### Density of states near the Fermi level, lattice parameter a and minimum optical phonon frequency of crystals with the Heusler structure that contain gold

We calculate the density of states near the Fermi level, lattice parameter a and minimum optical phonon frequency of 10 crystals with the Heusler structure that contain gold with PBEsol in GPAW 26.7.0 and collect the values in the table below. The mean atomic mass is not a result of the calculations but follows from the formula.

```
crystal,DOS within 0.2 eV of the Fermi level (states/eV per atom),a (Å),mean atomic mass (u),min. optical phonon at Γ (cm⁻¹)
Ni2AuSn,0.524,6.11,108.3,136
MnAlAu2,0.390,6.31,119.0,88
AuPd2Bi,0.366,6.58,154.7,101
CdAg2Au,0.277,6.53,131.3,101
Ag2AuSn,0.277,6.66,132.9,84
LiGa2Au,0.269,6.31,85.8,114
CuAu2Sn,0.266,6.52,144.0,81
Cd2AgAu,0.245,6.62,132.4,86
Zn2AgAu,0.235,6.24,108.9,101
MgZn2Au,0.190,6.28,88.0,115
```

The minimum optical phonon frequency ranges from 81 cm⁻¹ for CuAu2Sn to 136 cm⁻¹ for Ni2AuSn. The table shows a tendency for the mean atomic mass to decrease as the minimum optical phonon frequency increases. Compare AuPd2Bi with Cd2AgAu: AuPd2Bi has the higher minimum optical phonon frequency (101 cm⁻¹ versus 86 cm⁻¹) but the higher mean atomic mass (154.7 u versus 132.4 u).